This table lists 10 point defects in crystals that contain phosphorus. For each one it gives the gap between filled and empty levels and maximum atomic spin moment. All values were calculated with r2SCAN in GPAW.

```
crystal,crystal structure,defect,gap between filled and empty levels (eV),max. spin moment of an atom (μB)
AlPS4,I-4,20% Ge,0.00,0.1
Al2In2AsP3,R3m,"Al vacancy (next to 3 As and 1 P), cell of 31 atoms",0.00,0.1
Al3B2AsP4,R3m,"P vacancy (site 3 of 4), cell of 39 atoms",0.00,0.1
Al3SbAsP,P3m1,"Sb vacancy, cell of 23 atoms",0.00,0.1
Al4As3P,P-43m,"Pb-doped, cell of 32 atoms",0.00,0.1
Al6As5P,Pm,"As-on-Al antisite (site 5 of 6), cell of 24 atoms",0.03,0.0
Sr3P4,Fdd2,"S-doped, cell of 28 atoms",0.19,0.2
Al4AsP3,Pm,"Al-on-P antisite (site 1 of 3), cell of 32 atoms",0.38,0.2
AlPO4,C222_1,"Pb-doped, cell of 24 atoms",0.74,0.2
Na2PHO4,P2_1,"Cl-doped, cell of 32 atoms",1.54,0.3
```

There are 6 crystals here that contain arsenic. On average their gap between filled and empty levels is 0.07 eV, against 0.62 eV for the remaining ones. Put the gap between filled and empty levels next to the maximum atomic spin moment. Mostly, when one goes up, so does the other. The trend isn't perfect. Compare the As-on-Al antisite in Al6As5P with AlPS4 with 20% Ge. Gap between filled and empty levels: 0.03 eV and 0.00 eV. Maximum atomic spin moment: 0.0 μB and 0.1 μB. So the As-on-Al antisite in Al6As5P has the larger gap between filled and empty levels, but its maximum atomic spin moment is smaller.